Using PET-MAD-S 1.6 in UPET, we calculated the density and volume per atom of 9 crystals of two elements, and the results are listed below. Unlike the other columns, the mean atomic mass comes straight from the formula rather than from the calculations.

\begin{tabular}{lrrrr}
\hline
crystal & structure & density (g/cm³) & mean atomic mass (u) & volume per atom (Å³) \\
\hline
BaPt2 & cubic Laves & 13.72 & 176 & 21.274 \\
PbC & WC type & 10.70 & 110 & 17.010 \\
ZrSi2 & Cmcm & 4.87 & 49 & 16.744 \\
LiPt & WC type & 12.23 & 101 & 13.710 \\
Ti8N5 & P-4m2 & 5.02 & 35 & 11.530 \\
MgO & P6\_3/mmc & 3.04 & 20 & 10.999 \\
Si3N4 & I-43d & 3.48 & 20 & 9.562 \\
Co3O4 & Fd-3m & 6.34 & 34 & 9.008 \\
MnBe2 & P6\_3/mmc & 4.96 & 24 & 8.149 \\
\hline
\end{tabular}

Of all entries, BaPt2 has the highest density at 13.72 g/cm³, and MgO has the lowest density at 3.04 g/cm³. There is a general tendency for the density to be higher in crystals whose mean atomic mass is higher.

Exceptions exist. Take ZrSi2: its mean atomic mass, 49 u, is higher than that of Co3O4, 34 u. Yet its density, 4.87 g/cm³, is lower than that of Co3O4, 6.34 g/cm³. Comparing ZrSi2 and Co3O4, ZrSi2 has heavier atoms but still ends up less dense. The roomier packing of ZrSi2 (16.744 Å³ per atom, versus 9.008 Å³) is what does it, since density is mean atomic mass divided by volume per atom.